# A table of mean nearest-neighbour distance, surface energy and work function for films that contain niobium

Calculated values of mean nearest-neighbour distance, surface energy and work function for 9 films that contain niobium are collected in the table. All calculations used LDA and were run in Quantum ESPRESSO.

```
crystal,crystal structure,film,mean nearest-neighbour distance (Å),surface energy (J/m²),work function (eV)
Ti3NbN4(11-20),R-3m,7.4 Å,2.01,3.143,3.6
Nb2N(11-20),P-31m,5.2 Å,2.06,3.346,3.9
NbN(10-10),NiAs type,7.6 Å,2.13,2.715,3.9
NbP(110),I4_1md,7.0 Å,2.44,2.650,4.2
TaNbC2(11-20),R-3m,4.7 Å,2.15,3.851,4.4
TaNbN2(11-20),P-6m2,7.3 Å,2.12,3.517,4.5
Ta2NbN3(010),Ima2,8.9 Å,2.02,3.741,4.8
NbMo5(010),Cmmm,13.3 Å,2.66,3.266,4.8
NbSiC2(10-10),P6_3mc,13.8 Å,1.91,1.697,4.9
```

The smallest mean nearest-neighbour distance, 1.91 Å, belongs to NbSiC2(10-10), and the largest, 2.66 Å, to NbMo5(010). Between the mean nearest-neighbour distance and the surface energy of these crystals there is no clear connection.